### Computed mean nearest-neighbour distance and formation energy for a set of crystals that contain aluminium

The table lists the mean nearest-neighbour distance and formation energy of 13 crystals that contain aluminium, calculated with MACE-MPA-0 in MACE 0.3.16.

<table>
<tr><th>crystal</th><th>structure</th><th>mean nearest-neighbour distance (Å)</th><th>formation energy (eV/atom)</th></tr>
<tr><td>AlH3Se3</td><td>P2_12_12_1</td><td>1.6664</td><td>-0.2548</td></tr>
<tr><td>Sc2AlGa2N5</td><td>I4mm</td><td>2.0425</td><td>-0.9735</td></tr>
<tr><td>Al2Ga3P5</td><td>R3m</td><td>2.3791</td><td>-0.5109</td></tr>
<tr><td>AlGa2P3</td><td>Cm</td><td>2.3839</td><td>-0.4914</td></tr>
<tr><td>AlNi</td><td>P3m1</td><td>2.4466</td><td>-0.2716</td></tr>
<tr><td>AlNi</td><td>C2/m</td><td>2.4686</td><td>-0.4781</td></tr>
<tr><td>Al2NiPt</td><td>P2_1</td><td>2.4828</td><td>-0.8403</td></tr>
<tr><td>Al2NiCu</td><td>Heusler</td><td>2.5291</td><td>-0.4300</td></tr>
<tr><td>AlPtMo6</td><td>Pm-3</td><td>2.5366</td><td>-0.1635</td></tr>
<tr><td>Nb3Al</td><td>Pm-3n</td><td>2.6801</td><td>-0.2082</td></tr>
<tr><td>TiAlPt4</td><td>F-43m</td><td>2.7624</td><td>-0.3728</td></tr>
<tr><td>TiAl2Ag</td><td>P3m1</td><td>2.8053</td><td>-0.0605</td></tr>
<tr><td>AlIn3</td><td>Cu3Au type</td><td>3.2643</td><td>0.1165</td></tr>
</table>

The tendency is clear but not strict: a higher formation energy usually means a larger mean nearest-neighbour distance. An exception: AlH3Se3, with formation energy -0.2548 eV/atom, has a mean nearest-neighbour distance of 1.6664 Å, while Al2NiPt, with formation energy -0.8403 eV/atom, has 2.4828 Å. So AlH3Se3 has the higher formation energy, but its mean nearest-neighbour distance is smaller. The highest formation energy in the table belongs to AlIn3 (0.1165 eV/atom), the lowest to Sc2AlGa2N5 (-0.9735 eV/atom).